# Calculated density and mean nearest-neighbour distance of crystals of space group P6_3/mmc

The values below are density and mean nearest-neighbour distance of 14 crystals of space group P6_3/mmc, computed with MACE-MPA-0 as implemented in MACE.

```
crystal	density (g/cm³)	mean nearest-neighbour distance (Å)
MgZn	4.10	2.780
Cs2Se	4.36	3.684
YbMg2	4.38	3.246
NaNbO2	5.42	2.219
Zr2CS	6.06	2.419
LaCrGe3	7.09	2.633
TaSi	8.32	2.502
Ru2C3	8.46	1.884
TaGe	9.65	2.528
Ag	9.94	2.941
Hf2InC	11.33	2.492
TaC	12.21	2.133
NbPt3	17.74	2.818
Ir	22.20	2.728
```

The data give no sign of a clear connection between mean nearest-neighbour distance and density. The series TaC 2.133 Å, TaSi 2.502 Å, TaGe 2.528 Å changes only one element, down its group, and the mean nearest-neighbour distance increases each time.